### Crystals of space group R-3c: band gap and lattice parameter a

This table summarizes calculated values of band gap and lattice parameter a for 7 crystals of space group R-3c. Each value comes from PBEsol+D3, as implemented in SIESTA 5.4.2.

```
crystal  band gap (eV)  a (Å)
LaAlS3            1.26  6.745
MgCO3             4.93  4.658
Lu2S3             2.15  6.654
LaAlO3            3.78  5.337
LaAlSe3           0.70  7.149
In2O3             0.95  5.546
CdCO3             2.93  4.965
```

A larger band gap generally goes along with a smaller lattice parameter a in this set. An example of an exception is provided by LaAlS3 and In2O3. The band gap is larger for LaAlS3 (1.26 eV) than for In2O3 (0.95 eV), but the lattice parameter a is larger for LaAlS3, at 6.745 Å against 5.546 Å.

The mean lattice parameter a is 5.127 Å among the 4 crystals that contain oxygen and 6.849 Å among the remaining ones. The lattice parameter a ranges from 4.658 Å for MgCO3 to 7.149 Å for LaAlSe3.